The table below lists the change in volume per atom and distance to the site's neighbours of 9 zinc-doped crystals. All values were calculated with PET-OMat-S in UPET 0.3.1.

| crystal | crystal structure | defect | change in volume (%) | mean distance to neighbours (Å) |
|---|---|---|---|---|
| Al2O3 | C2/m | Zn-doped, cell of 40 atoms | 1.63 | 1.93 |
| MnCo2Si | Heusler | Zn-doped, cell of 32 atoms | 0.41 | 2.50 |
| Al3Pt5 | Pbam | Zn-doped, cell of 32 atoms | -0.03 | 2.77 |
| GaP | I-4m2 | Zn-doped, +2.4% biaxial strain in the (001) plane, cell of 32 atoms | -0.11 | 2.39 |
| ThAl2 | cubic Laves | Zn-doped, cell of 24 atoms | -0.22 | 2.83 |
| Ag | P6_3/mmc | Zn-doped, cell of 36 atoms | -0.40 | 2.91 |
| CdTe | P3_121 | Zn-doped, cell of 24 atoms | -1.60 | 2.74 |
| InAs | zinc blende | Zn-doped, cell of 32 atoms | -1.72 | 2.51 |
| Ag3BO3 | R-3c | Zn-doped, cell of 28 atoms | -1.99 | 1.92 |

- At 1.63 %, Zn-doped Al2O3 tops the table in change in volume per atom, while Zn-doped Ag3BO3 sits at the bottom with -1.99 %.
- Within this table, the change in volume per atom and the distance to the site's neighbours look unrelated.
- The 3 crystals that contain aluminium have a mean change in volume per atom of 0.46 %. The others average -0.90 %.